Elastic constant C12 and maximum zone-centre phonon frequency without LO shift of crystals of space group P3m1: calculated values

The table below lists the elastic constant C12 and maximum zone-centre phonon frequency without LO shift of 13 crystals of space group P3m1, as they were calculated with PET-MAD-S 1.6 in UPET. The column with the mean atomic mass did not come from the calculations but from the formulas.

| crystal | mean atomic mass (u) | C12 (GPa) | max. phonon at Γ, no LO shift (cm⁻¹) |
|---|---|---|---|
| Cd6TeSeS4 | 84.11 | 45.7 | 292 |
| Cd2PI | 95.67 | 30.8 | 306 |
| GaIn2As2P | 80.03 | 40.3 | 347 |
| HfNbSi | 99.83 | 75.6 | 408 |
| Si3Ge9Sn4 | 75.80 | 37.1 | 444 |
| Nb2Mo2P3C | 60.33 | 106.4 | 514 |
| TiNbB | 50.53 | 87.6 | 583 |
| Zn2BeS3 | 39.33 | 52.0 | 607 |
| Ti3Ta2NbC6 | 55.87 | 123.0 | 688 |
| TaNbN2 | 75.47 | 195.4 | 698 |
| W2MoN3 | 84.28 | 132.4 | 728 |
| AlWCN | 59.21 | 160.2 | 738 |
| HfSi5C6 | 32.58 | 107.2 | 916 |

Crystals with a higher elastic constant C12 tended to have a higher maximum zone-centre phonon frequency without LO shift as well. An exception was found in TaNbN2 and HfSi5C6. Although the elastic constant C12 was higher for TaNbN2 (195.4 GPa) than for HfSi5C6 (107.2 GPa), the maximum zone-centre phonon frequency without LO shift of TaNbN2 was lower: 698 cm⁻¹ against 916 cm⁻¹.